# Crystals of space group Pa-3: band gap, lattice parameter a and density

The table lists the band gap, lattice parameter a and density of 7 crystals of space group Pa-3. All values were calculated with PBE in VASP 6.6.1. Volumes from PBE tend to be slightly too large. The densities are then slightly too low.

| crystal | band gap (eV) | a (Å) | density (g/cm³) |
|---|---|---|---|
| PtSb2 | 0.0 | 6.549 | 10.37 |
| BeTe2 | 0.0 | 6.537 | 6.28 |
| As | 0.0 | 6.474 | 5.50 |
| GaP2 | 0.0 | 6.010 | 4.00 |
| BeSe2 | 0.8 | 5.940 | 5.29 |
| MgTe2 | 1.1 | 7.105 | 5.17 |
| MgO2 | 3.8 | 4.886 | 3.21 |

The highest density here is 10.37 g/cm³, for PtSb2. The lowest is 3.21 g/cm³, for MgO2. A larger band gap usually goes with a lower density here. This is a tendency, not a strict rule. Compare BeSe2 with GaP2. The band gap of BeSe2 is larger, at 0.8 eV versus 0.0 eV. Its density, at 5.29 g/cm³ versus 4.00 g/cm³, is higher all the same.